The following table gathers calculated minimum optical phonon frequency, volume per atom and maximum zone-centre phonon frequency without LO shift for 15 crystals of space group Fm-3m. The calculations were performed in SevenNet 0.13.0 at the SevenNet-0 level.

```json
[
  {"crystal": "V3W", "min. optical phonon at Γ (cm⁻¹)": 130, "volume per atom (Å³)": 14.139, "max. phonon at Γ, no LO shift (cm⁻¹)": 188},
  {"crystal": "La2TiZnO6", "min. optical phonon at Γ (cm⁻¹)": -245, "volume per atom (Å³)": 12.454, "max. phonon at Γ, no LO shift (cm⁻¹)": 778},
  {"crystal": "Ca2TiRuO6", "min. optical phonon at Γ (cm⁻¹)": -209, "volume per atom (Å³)": 11.948, "max. phonon at Γ, no LO shift (cm⁻¹)": 824},
  {"crystal": "K3PBr6", "min. optical phonon at Γ (cm⁻¹)": -39, "volume per atom (Å³)": 37.065, "max. phonon at Γ, no LO shift (cm⁻¹)": 262},
  {"crystal": "TiTaSn2O6", "min. optical phonon at Γ (cm⁻¹)": -134, "volume per atom (Å³)": 12.966, "max. phonon at Γ, no LO shift (cm⁻¹)": 814},
  {"crystal": "La2HfFeS6", "min. optical phonon at Γ (cm⁻¹)": -153, "volume per atom (Å³)": 20.484, "max. phonon at Γ, no LO shift (cm⁻¹)": 459},
  {"crystal": "K3LaI6", "min. optical phonon at Γ (cm⁻¹)": -32, "volume per atom (Å³)": 54.485, "max. phonon at Γ, no LO shift (cm⁻¹)": 128},
  {"crystal": "K2NiAgF6", "min. optical phonon at Γ (cm⁻¹)": -58, "volume per atom (Å³)": 15.167, "max. phonon at Γ, no LO shift (cm⁻¹)": 387},
  {"crystal": "Rb3PBr6", "min. optical phonon at Γ (cm⁻¹)": -35, "volume per atom (Å³)": 39.257, "max. phonon at Γ, no LO shift (cm⁻¹)": 238},
  {"crystal": "V3Mo", "min. optical phonon at Γ (cm⁻¹)": 131, "volume per atom (Å³)": 14.022, "max. phonon at Γ, no LO shift (cm⁻¹)": 164},
  {"crystal": "HfNbPb2O6", "min. optical phonon at Γ (cm⁻¹)": -89, "volume per atom (Å³)": 14.129, "max. phonon at Γ, no LO shift (cm⁻¹)": 748},
  {"crystal": "K2TaNbS6", "min. optical phonon at Γ (cm⁻¹)": -164, "volume per atom (Å³)": 22.777, "max. phonon at Γ, no LO shift (cm⁻¹)": 419},
  {"crystal": "ScPb2BiO6", "min. optical phonon at Γ (cm⁻¹)": -191, "volume per atom (Å³)": 14.643, "max. phonon at Γ, no LO shift (cm⁻¹)": 772},
  {"crystal": "Ca2CuWO6", "min. optical phonon at Γ (cm⁻¹)": -224, "volume per atom (Å³)": 12.346, "max. phonon at Γ, no LO shift (cm⁻¹)": 844},
  {"crystal": "Cs3PBr6", "min. optical phonon at Γ (cm⁻¹)": -29, "volume per atom (Å³)": 42.193, "max. phonon at Γ, no LO shift (cm⁻¹)": 230}
]
```

At 844 cm⁻¹, the maximum zone-centre phonon frequency without LO shift of Ca2CuWO6 is the highest in the table, whereas that of K3LaI6, at 128 cm⁻¹, is the lowest. The maximum zone-centre phonon frequency without LO shift and the minimum optical phonon frequency broadly move in opposite directions: where the one is higher, the other is usually lower.

Compare V3W with K3LaI6. With 188 cm⁻¹ against 128 cm⁻¹, V3W has a higher maximum zone-centre phonon frequency without LO shift, yet its minimum optical phonon frequency of 130 cm⁻¹ is higher than the -32 cm⁻¹ of K3LaI6. A mean maximum zone-centre phonon frequency without LO shift of 797 cm⁻¹ is found for the 6 crystals that contain oxygen, and one of 275 cm⁻¹ for the remaining crystals. Down the group, the maximum zone-centre phonon frequency without LO shift decreases steadily: K3PBr6 262 cm⁻¹, Rb3PBr6 238 cm⁻¹, Cs3PBr6 230 cm⁻¹. In the table of phonon frequencies, a negative value denotes an imaginary frequency, which indicates that the structure is not stable in this form.